**Formation energy and maximum atomic spin moment in crystals of space group C2**

This table covers 12 crystals of space group C2. Its columns hold the formation energy and maximum atomic spin moment, which we obtain from PBE+U calculations in VASP. The formula fixes the mean atomic mass, so no calculation enters it.

| crystal | mean atomic mass (u) | formation energy (eV/atom) | max. spin moment of an atom (μB) |
|---|---|---|---|
| Fe3NiBi8O16 | 76.93 | -1.540 | 3.73 |
| Ba3V4O9 | 47.48 | -2.732 | 1.89 |
| BaFeNiF7 | 38.49 | -3.054 | 4.41 |
| BaCrNiF7 | 38.10 | -3.213 | 2.90 |
| CaYFe4O7 | 35.72 | -2.206 | 3.94 |
| Ca4Cr6WO16 | 33.78 | -2.385 | 2.87 |
| SrCrCoF7 | 33.15 | -3.181 | 2.91 |
| V6FeMo2O18 | 31.16 | -2.237 | 3.71 |
| V4SnO12 | 30.26 | -2.233 | 0.00 |
| SrNi2B2O7 | 28.22 | -2.122 | 2.06 |
| CaCr2F10 | 25.70 | -3.036 | 2.02 |
| Li6V2PdF18 | 21.92 | -2.910 | 0.98 |

We see no clear link between the formation energy and the mean atomic mass here. The mean formation energy comes to -2.208 eV/atom for the 7 crystals that contain oxygen, against -3.079 eV/atom for the rest.